Calculated maximum zone-centre phonon frequency without LO shift and density for crystals of space group Pmm2 that contain molybdenum

For 16 crystals of space group Pmm2 that contain molybdenum, the maximum zone-centre phonon frequency without LO shift and density were computed at the PET-OMat-S level in UPET 0.3.1 and are listed here. The column for mean atomic mass came from the formula alone, not from the calculations.

```
crystal	mean atomic mass (u)	max. phonon at Γ, no LO shift (cm⁻¹)	density (g/cm³)
WMoO6	47.0	915.8	5.45
MoTeO6	39.9	847.6	4.72
Zr2HfMoO8	48.7	645.5	7.28
Nb7MoN8	53.6	639.6	8.24
CrMoN2	44.0	612.3	7.96
W3Mo5N8	71.5	607.4	11.69
MoGeSnC	74.8	585.7	6.42
WMoN2	77.0	582.8	12.45
ZrWMo2Si4	72.4	421.0	7.57
ZrTi2MoSi4	49.4	387.7	5.22
Ti2V3Mo3	67.1	278.2	7.39
Co3IrMo4	94.1	247.9	11.58
Ni2Pt2WMo3	122.4	234.2	14.09
AgIrWMo	145.0	232.5	15.42
Ag2Pt2WMo3	134.7	227.8	14.11
AgPtMo2	123.7	222.4	13.00
```

At the top of the range for maximum zone-centre phonon frequency without LO shift was WMoO6 with 915.8 cm⁻¹. At the bottom was AgPtMo2 with 222.4 cm⁻¹. On the whole, the maximum zone-centre phonon frequency without LO shift tended to be lower where the mean atomic mass was higher. Comparing W3Mo5N8 with ZrTi2MoSi4 gave an exception. W3Mo5N8 had a higher mean atomic mass, 71.5 u against 49.4 u, and still a maximum zone-centre phonon frequency without LO shift that was higher, 607.4 cm⁻¹ against 387.7 cm⁻¹. Averaged over the 3 crystals that contain oxygen, the maximum zone-centre phonon frequency without LO shift was 803.0 cm⁻¹. For the remaining crystals the mean was 406.1 cm⁻¹.